Calculated effective electron mass and band gap of crystals of four elements

Below are 17 crystals of four elements with their effective electron mass and band gap. All values come from PBEsol+D3 calculations run in SIESTA. Before these calculations, all structures had been relaxed with PBEsol.

```
crystal,structure,electron mass (mₑ),band gap (eV)
MgCdHgTe3,P3m1,0.052,0.6
Al3In2SbAs4,R3m,0.054,0.4
AlGa2As2P,P3m1,0.075,1.2
Cs2Ge2Br3Cl3,P-4m2,0.091,0.4
Al3Ga2Sb4As,R3m,0.096,0.3
NaLiAs2Se4,Cm,0.106,0.5
Zn6Cd2SeS7,P3m1,0.158,1.4
SiGeSn2O8,I-4,0.198,1.4
MgCdSn2O6,R3,0.218,1.6
SiGe2SnO8,Immm,0.253,1.7
Al3In3As2P4,Cm,0.298,1.4
Si2GeSnO8,Cmm2,0.308,2.2
Al2GaP2N,Cm,0.353,0.4
MgZnSiO4,I2_12_12_1,0.366,3.4
LaAl2BiO6,P4_2/mcm,0.450,2.8
LaAl2BiO6,P4/nbm,0.588,2.9
CsRbPb2Cl6,Pmn2_1,0.815,3.1
```

Of all entries, MgZnSiO4 reaches the largest band gap with 3.4 eV, while Al3Ga2Sb4As stays at 0.3 eV, the smallest value listed. The effective electron mass and the band gap tend to rise together: where the effective electron mass is larger, the band gap is usually larger. An exception appears with Al2GaP2N, whose effective electron mass of 0.353 mₑ exceeds that of Zn6Cd2SeS7 (0.158 mₑ). Its band gap, 0.4 eV, is nevertheless smaller than that of Zn6Cd2SeS7, 1.4 eV. Crystals that contain oxygen (7 of them) average 2.3 eV in band gap, compared with 1.0 eV for the remaining entries.

Measured band gaps are usually larger than those from PBEsol+D3.